Below you'll find 13 crystals that contain zinc with their band gaps. These are calculated values. The method was EV93, run in VASP 6.6.1. The geometries come from an earlier relaxation with r2SCAN. That is not the method behind the values here. The mean atomic mass column comes straight from the formula, not from any calculation.

<table>
<tr><th>crystal</th><th>band gap (eV)</th><th>mean atomic mass (u)</th></tr>
<tr><td>La2ZnSiO6 (R-3)</td><td>4.263</td><td>46.73</td></tr>
<tr><td>ZnS (wurtzite)</td><td>2.930</td><td>48.72</td></tr>
<tr><td>Zn2SeS (Cm)</td><td>2.419</td><td>60.45</td></tr>
<tr><td>Zn2GaIn3O8 (R-3m)</td><td>1.938</td><td>48.07</td></tr>
<tr><td>Zn2CdSe3 (P3m1)</td><td>1.468</td><td>80.01</td></tr>
<tr><td>Zn2CdHgSe4 (R3m)</td><td>0.684</td><td>94.96</td></tr>
<tr><td>Cu2ZnSnS4 (I-42m)</td><td>0.415</td><td>54.93</td></tr>
<tr><td>Zn2CdO3 (P3m1)</td><td>0.406</td><td>48.53</td></tr>
<tr><td>ZnPbSe2 (P4/mmm)</td><td>0.000</td><td>107.63</td></tr>
<tr><td>Zn3PbSe4 (Pm-3m)</td><td>0.000</td><td>89.90</td></tr>
<tr><td>ZnPb3Se4 (Pm-3m)</td><td>0.000</td><td>125.36</td></tr>
<tr><td>ZnCuAgSnTe4 (I-4)</td><td>0.000</td><td>108.24</td></tr>
<tr><td>ZnCuAgSnTe4 (Aem2)</td><td>0.000</td><td>108.24</td></tr>
</table>

Band gap and mean atomic mass mostly move in opposite directions. Where the band gap is larger, the mean atomic mass is usually lower. Compare Zn2SeS with Zn2CdO3. Zn2SeS has the larger band gap of the two, 2.419 eV against 0.406 eV. Its mean atomic mass is still higher, 60.45 u against 48.53 u. Averaged over the 3 crystals that contain lead, the band gap is 0.000 eV. For the rest it is 1.452 eV.